## Calculated minimum optical phonon frequency, volume per atom and maximum zone-centre phonon frequency without LO shift of crystals that contain tellurium

The following table gathers 9 crystals that contain tellurium. For each of them, the minimum optical phonon frequency, volume per atom and maximum zone-centre phonon frequency without LO shift were obtained by calculation with PET-MAD-S 1.6 in UPET.

```
crystal      structure  min. optical phonon at Γ (cm⁻¹)  volume per atom (Å³)  max. phonon at Γ, no LO shift (cm⁻¹)
RuTe2             Pnnm                              105                  23.1                                223.21
PtGe4Te3Se2         Cm                               38                  24.0                                179.87
GaCuTeS            R3m                               54                  22.9                                380.41
CdPb5Te6          C2/m                               26                  33.9                                112.73
Ba2ZrHfTe6       P-3m1                              -47                  34.7                                205.78
Zn3CdTe2Se2       P3m1                               29                  27.1                                222.53
Hg4TeSe3          Pmm2                               20                  31.2                                164.68
Mg5ZnTe6         P-31m                               49                  26.0                                288.45
MgPb2TeSe2       P-3m1                               46                  28.1                                218.69
```

Of all the crystals in the table, Ba2ZrHfTe6 has the largest volume per atom, 34.7 Å³, and GaCuTeS the smallest, 22.9 Å³. Crystals with a larger volume per atom tend to have a lower minimum optical phonon frequency, though the rule is not without exceptions. RuTe2 is an exception: its volume per atom is larger than that of GaCuTeS (23.1 Å³ against 22.9 Å³), yet its minimum optical phonon frequency is higher, 105 cm⁻¹ against 54 cm⁻¹. In the table, a negative frequency denotes an imaginary one. Its presence tells us that the structure is not stable in the form considered here.